For this exercise, 8 crystals of space group C222 were calculated with PBEsol in SIESTA 5.4.2, and the table gives their volume per atom, density of states near the Fermi level and lattice parameter c.

| crystal | volume per atom (Å³) | DOS within 0.2 eV of the Fermi level (states/eV per atom) | c (Å) |
|---|---|---|---|
| CuAgSn8 | 24.63 | 0.421 | 6.4680 |
| In8CdNi | 23.96 | 0.435 | 6.4551 |
| NiAgSn8 | 23.99 | 0.416 | 6.4640 |
| NiCuSn8 | 23.08 | 0.393 | 6.3194 |
| NiPdSn8 | 23.25 | 0.350 | 6.3570 |
| In8CdPt | 24.83 | 0.442 | 6.4725 |
| In8CdPd | 24.78 | 0.444 | 6.4936 |
| NbW2Si6 | 13.67 | 0.245 | 6.5480 |

- Of the crystals in the table, In8CdPd has the highest density of states near the Fermi level, 0.444 states/eV per atom, and NbW2Si6 the lowest, 0.245 states/eV per atom.
- On the whole, a higher density of states near the Fermi level goes with a larger volume per atom in this table.
- A case that runs against it is In8CdNi, whose density of states near the Fermi level of 0.435 states/eV per atom exceeds the 0.421 states/eV per atom of CuAgSn8, while its volume per atom of 23.96 Å³ is smaller than the value for CuAgSn8, 24.63 Å³.
- Averaged over the 3 crystals that contain indium, the density of states near the Fermi level is 0.440 states/eV per atom, against 0.365 states/eV per atom for the remaining crystals.